Volume per atom, longitudinal speed of sound, formation energy and Debye temperature in crystals that contain titanium

Below are 12 crystals that contain titanium. For each, the table gives volume per atom, longitudinal speed of sound, formation energy and Debye temperature, calculated with MACE-MPA-0 in MACE 0.3.16.

```
crystal                volume per atom (Å³)  longitudinal speed of sound (km/s)  formation energy (eV/atom)  elastic Debye temperature (K)
TiNbN2 (Pmm2)                          10.4                                 8.8                     −1.2586                         703.21
ZrHfTi4N6 (Cm)                         10.5                                 7.6                     −1.7460                         644.79
Hf3Ti2C5 (Immm)                        11.7                                 7.2                     −0.9198                         634.71
ZrHfTi2N4 (C2/m)                       10.8                                 7.3                     −1.7443                         607.21
Hf4TiC5 (Immm)                         12.2                                 6.9                     −0.9691                         598.90
Ba2ZrTiO6 (Fm-3m)                      14.2                                 6.8                     −3.3024                         527.63
Hf2TiNbSi8 (Pmm2)                      15.4                                 6.7                     −0.5353                         525.04
YTi2CoH6 (Amm2)                         8.6                                 6.0                     −0.3817                         498.75
SrTiSnPbO6 (P4_2/mmc)                  13.1                                 6.2                     −2.3958                         492.80
Y2TiSiO7 (Cm)                          14.3                                 6.5                     −3.4311                         438.60
MgTiBi2O6 (R-3)                        12.8                                 4.9                     −2.2102                         401.06
TiCoMo (Ima2)                          14.1                                 5.7                     −0.1803                         356.63
```

Crystals with a higher Debye temperature mostly have a higher longitudinal speed of sound as well. The trend is not strict. Not every crystal fits. YTi2CoH6 has a higher Debye temperature than Y2TiSiO7 (498.75 K against 438.60 K), but a lower longitudinal speed of sound (6.0 km/s against 6.5 km/s). TiNbN2 has the highest longitudinal speed of sound in the table, at 8.8 km/s. MgTiBi2O6 has the lowest longitudinal speed of sound, at 4.9 km/s. Split the table in two. The 3 crystals that contain nitrogen average 7.9 km/s in longitudinal speed of sound, the others 6.3 km/s.